The table lists the calculated effective hole mass, minimum direct gap and lattice parameter c of 7 crystals of space group I4/mcm. All values were obtained with PBEsol in the unnamed code.

| crystal | hole mass (mₑ) | minimum direct gap (eV) | c (Å) |
|---|---|---|---|
| SrTaNO2 | 0.38 | 0.824 | 8.1927 |
| RbLuTe2 | 0.92 | 1.643 | 7.6458 |
| KLuTe2 | 0.80 | 1.515 | 7.6145 |
| CsInS2 | 0.69 | 2.124 | 6.8833 |
| RbInS2 | 0.72 | 2.152 | 6.7464 |
| KInS2 | 0.98 | 2.184 | 6.6712 |
| InTlS2 | 0.50 | 0.651 | 6.6292 |

In general, a larger effective hole mass is accompanied by a larger minimum direct gap. One deviation from the trend is found when RbLuTe2 is compared with RbInS2: with a larger effective hole mass (0.92 mₑ against 0.72 mₑ), RbLuTe2 nevertheless has a minimum direct gap that is smaller (1.643 eV against 2.152 eV). A further exception is found for KLuTe2 and CsInS2: KLuTe2 has the larger effective hole mass of the two (0.80 mₑ against 0.69 mₑ), yet its minimum direct gap (1.515 eV) is smaller than that of CsInS2 (2.124 eV). Along the series KInS2 2.184 eV, RbInS2 2.152 eV, CsInS2 2.124 eV, in which one element is replaced by the one below it in the same group, the minimum direct gap decreases at each step.